# Comparison of formation energy and band gap across crystals that contain selenium

Calculations with OFR2 in VASP 6.6.1 gave the formation energy and band gap of the 10 crystals that contain selenium shown below.

| crystal | structure | formation energy (eV/atom) | band gap (eV) |
|---|---|---|---|
| Mg5Se4S | Immm | -1.37 | 2.140 |
| Zn6SeS5 | P3m1 | -0.87 | 1.791 |
| Al2GaCd3As3Se3 | Cm | -0.56 | 1.055 |
| Cd4Te3Se | Cm | -0.51 | 0.714 |
| Zn2HgSe3 | I2_12_12_1 | -0.44 | 0.000 |
| TlCd2AgSe4 | I-42m | -0.43 | 0.000 |
| BeCu2GeSe4 | I-4 | -0.41 | 0.435 |
| BeCu2GeTe2Se2 | C2 | -0.27 | 0.000 |
| HgSe | wurtzite | -0.22 | 0.000 |
| HgSe | rock salt | -0.13 | 0.000 |

- The highest formation energy in the table belongs to HgSe (rock salt) (-0.13 eV/atom), the lowest to Mg5Se4S (-1.37 eV/atom).
- The formation energy and the band gap broadly move in opposite directions across the table.
- BeCu2GeSe4 and Zn2HgSe3 depart from this. BeCu2GeSe4 has the higher formation energy (-0.41 eV/atom against -0.44 eV/atom), yet its band gap is larger (0.435 eV against 0.000 eV).